**Computed lattice parameter a, shear modulus and elastic constant C12 of selected crystals with the zinc-blende structure**

For 7 crystals with the zinc-blende structure, we calculated the lattice parameter a, shear modulus and elastic constant C12 with SevenNet-0+D3(BJ), using SevenNet 0.13.0, and collect the results in the following table.

```
crystal  a (Å)  shear modulus (GPa)  C12 (GPa)
HgSe     6.186                  7.7      45.39
HgS      5.927                  7.3      50.89
CdO      5.107                 15.6      91.14
MgO      4.579                 46.7     109.30
HgTe     6.559                  6.5      37.15
ZnO      4.597                 34.2     125.62
BeO      3.795                143.6     172.20
```

- Of all entries, BeO shows the highest shear modulus, at 143.6 GPa, while HgTe shows the lowest shear modulus, at 6.5 GPa.
- In most cases, a higher shear modulus goes together with a smaller lattice parameter a.
- A comparison of HgSe with HgS runs against this tendency: HgSe has a higher shear modulus (7.7 GPa against 7.3 GPa), and yet its lattice parameter a, 6.186 Å, is larger than the 5.927 Å of HgS.
- Averaged over the 4 crystals that contain oxygen, the shear modulus is 60.0 GPa. For the others, the mean is 7.2 GPa.